Results for crystals that contain ruthenium, minimum direct gap and Debye temperature

Below you'll find minimum direct gap and Debye temperature of 10 crystals that contain ruthenium, as calculated with r2SCAN in VASP 6.6.1. The column for mean atomic mass doesn't depend on the calculations at all, only on the formula.

<table>
<tr><th>crystal</th><th>mean atomic mass (u)</th><th>minimum direct gap (eV)</th><th>elastic Debye temperature (K)</th></tr>
<tr><td>Al2Ru (Fddd)</td><td>51.7</td><td>1.3</td><td>593.51</td></tr>
<tr><td>RuP2 (Pnnm)</td><td>54.3</td><td>1.1</td><td>668.87</td></tr>
<tr><td>Al3GaRu2 (C2)</td><td>58.8</td><td>1.2</td><td>548.42</td></tr>
<tr><td>RuSi (P2_13)</td><td>64.6</td><td>0.4</td><td>521.28</td></tr>
<tr><td>RuAsP (Pmn2_1)</td><td>69.0</td><td>1.0</td><td>561.86</td></tr>
<tr><td>Ga2Ru (Fddd)</td><td>80.2</td><td>1.1</td><td>447.05</td></tr>
<tr><td>RuAs2 (Pnnm)</td><td>83.6</td><td>0.9</td><td>488.57</td></tr>
<tr><td>TiRu2Sn (Heusler)</td><td>92.2</td><td>0.3</td><td>463.08</td></tr>
<tr><td>RuSbAs (Pmn2_1)</td><td>99.3</td><td>0.6</td><td>419.58</td></tr>
<tr><td>RuSb2 (Pnnm)</td><td>114.9</td><td>0.6</td><td>373.89</td></tr>
</table>

RuP2 has the highest Debye temperature here (668.87 K), and RuSb2 the lowest (373.89 K). There is a tendency for Debye temperature and mean atomic mass to move in opposite directions: where the Debye temperature is higher, the mean atomic mass is usually lower.

An exception shows up with RuP2, whose Debye temperature of 668.87 K is higher than that of Al2Ru (593.51 K). Its mean atomic mass, 54.3 u, is nonetheless higher than the 51.7 u of Al2Ru. With only one element changing down its group, RuP2 668.87 K, RuAs2 488.57 K, RuSb2 373.89 K, the Debye temperature falls each time.